**Crystals of space group Immm that contain silicon and their calculated maximum atomic spin moments**

Table 1 gives calculated values of maximum atomic spin moments for 8 crystals of space group Immm that contain silicon. The calculations used PBEsol and were run in VASP. The column of mean atomic masses is derived from the formulas, not from the calculations.

```
crystal      max. spin moment of an atom (μB)  mean atomic mass (u)
WMoSi2O8                                  0.5                    39
Ru3SiO8                                   0.6                    38
RuSi3O8                                   1.2                    26
Mn5CoSi6                                  1.5                    42
Mn3Fe6Si2Ge                               2.5                    52
Mn3Fe6SiGe2                               2.5                    56
EuZnSi                                    6.5                    82
BaGdSi4                                   6.7                    68
```

Across the table, the maximum atomic spin moment is largest for BaGdSi4 and smallest for WMoSi2O8. The two values are 6.7 μB and 0.5 μB. In most cases, a higher mean atomic mass goes with a larger maximum atomic spin moment. The trend does not hold for WMoSi2O8 relative to RuSi3O8. The mean atomic mass is higher for WMoSi2O8 (39 u) than for RuSi3O8 (26 u). The maximum atomic spin moment of WMoSi2O8 (0.5 μB) is nonetheless smaller than that of RuSi3O8 (1.2 μB). The 3 crystals that contain oxygen have a mean maximum atomic spin moment of 0.8 μB. The remaining crystals average 3.9 μB.